The minimum optical phonon frequency, Fermi velocity, volume per atom and formation energy of crystals that contain molybdenum

The table below lists the minimum optical phonon frequency, Fermi velocity, volume per atom and formation energy of 9 crystals that contain molybdenum, all calculated with PBEsol in VASP.

```
crystal            min. optical phonon at Γ (cm⁻¹)  mean Fermi velocity (×10⁵ m/s)  volume per atom (Å³)  formation energy (eV/atom)
MoO3 (ReO3 type)                            -350.1                           1.992                  13.6                       -1.95
RuWMo2 (Heusler)                             -56.5                           3.750                  15.1                        0.20
LiTa2Mo (Heusler)                            105.6                           4.124                  15.9                        0.23
TiAlWMo (F-43m)                              130.9                           2.515                  15.3                       -0.12
ZrVMo2 (P2/m)                                143.6                           3.917                  16.0                        0.07
NbMoSiC (P3m1)                               175.3                           2.752                  13.0                       -0.26
CoMo (P4/mmm)                                181.7                           5.352                  12.5                        0.00
NbVMo2 (P2/m)                                188.4                           5.319                  15.2                       -0.07
VMo3 (Immm)                                  188.6                           6.684                  14.7                       -0.10
```

The minimum optical phonon frequency ranges from -350.1 cm⁻¹ for MoO3 to 188.6 cm⁻¹ for VMo3. A higher Fermi velocity usually goes together with a higher minimum optical phonon frequency in this table. A case that does not fit is that of LiTa2Mo and NbMoSiC. The Fermi velocity is 4.124 ×10⁵ m/s for LiTa2Mo and 2.752 ×10⁵ m/s for NbMoSiC, and the minimum optical phonon frequency is 105.6 cm⁻¹ and 175.3 cm⁻¹, so the crystal with the higher Fermi velocity here has the lower minimum optical phonon frequency. In the table of phonon frequencies, a negative value stands for an imaginary frequency. An imaginary frequency means that the structure is not stable in this form.